### Crystals of four elements: bulk modulus, electron–phonon coupling constant and formation energy

In this exercise we look at 7 crystals of four elements. Their bulk modulus, electron–phonon coupling constant and formation energy were calculated with PBEsol, using the unnamed code, and are listed in the table.

| crystal | bulk modulus (GPa) | electron–phonon coupling λ | formation energy (eV/atom) |
|---|---|---|---|
| TiTaNbN3 (Amm2) | 318.3 | 0.3 | -1.4022 |
| TaNbMoC2 (R3m) | 290.1 | 0.7 | -0.4991 |
| ZrTi2WC4 (I-4m2) | 289.9 | 0.8 | -0.6965 |
| Zr2HfTaN4 (P-6m2) | 289.9 | 0.4 | -1.7116 |
| NbWSi2Ge2 (Cmmm) | 190.1 | 0.2 | -0.3467 |
| Al5RhWMo (P4/mmm) | 167.3 | 0.7 | -0.1624 |
| PdPtSiGe (Pmn2_1) | 166.3 | 0.4 | -0.6002 |

Sorting by formation energy does not bring the electron–phonon coupling constant into any recognisable order for this set. The electron–phonon coupling constant ranges from 0.2 for NbWSi2Ge2 to 0.8 for ZrTi2WC4.